This table holds 16 point defects in crystals that contain aluminium. Each row gives the defect formation energy and maximum atomic spin moment, calculated with PBEsol in VASP.

\begin{tabular}{lrrrr}
\hline
crystal & crystal structure & defect & defect formation energy (eV) & max. spin moment of an atom (μB) \\
\hline
AlGaInP3 & C2 & In vacancy (site 2 of 2), cell of 35 atoms & 3.21 & 0.2 \\
Al3Ga4As7 & R3m & Ga vacancy (site 3 of 4), cell of 41 atoms & 3.36 & 0.1 \\
Al4GaIn7N12 & P3m1 & Al vacancy (site 1 of 2), cell of 23 atoms & 8.21 & 0.5 \\
Al4GaP5 & Cm & P vacancy (site 2 of 5), cell of 29 atoms & 4.01 & 0.1 \\
AlIn2N3 & P3m1 & Al vacancy, cell of 23 atoms & 8.18 & 0.5 \\
AlIn2Cu3O6 & P-3m1 & Al vacancy, cell of 47 atoms & 8.42 & 0.2 \\
GaAlN2 & P-4m2 & Ga vacancy, cell of 31 atoms & 7.61 & 0.4 \\
Ti2Al3Co & Pmm2 & Al vacancy (site 2 of 6), cell of 47 atoms & 2.18 & 0.9 \\
MgAlInO4 & R3m & Mg vacancy, cell of 27 atoms & 9.12 & 0.3 \\
Al2AsP & R3m & As vacancy, +1.2\% biaxial strain in the (0001) plane, cell of 51 atoms & 3.98 & 0.1 \\
AlN & zinc blende & N interstitial, cell of 33 atoms & 8.17 & 0.4 \\
Li2VAlO4 & Pmmn & V-on-Li antisite, cell of 32 atoms & 2.75 & 2.0 \\
AlIn5N6 & P3m1 & In vacancy (site 4 of 5), cell of 35 atoms & 6.49 & 0.5 \\
Ti2AlCuO6 & R3 & Cu vacancy, cell of 39 atoms & -0.20 & 0.3 \\
Al4InN5 & R-3m & N interstitial, cell of 41 atoms & 4.43 & 0.2 \\
ScAl2GaO6 & Cm & Al vacancy (site 1 of 2), cell of 29 atoms & 12.65 & 0.6 \\
\hline
\end{tabular}

The maximum atomic spin moment neither rises nor falls in any clear way with the defect formation energy here. The defect formation energy of the Al vacancy in ScAl2GaO6 is 12.65 eV. This is the highest value here. The lowest value belongs to the Cu vacancy in Ti2AlCuO6, at -0.20 eV. Here the defects are neutral. We give their energies for atoms exchanged with the pure elements.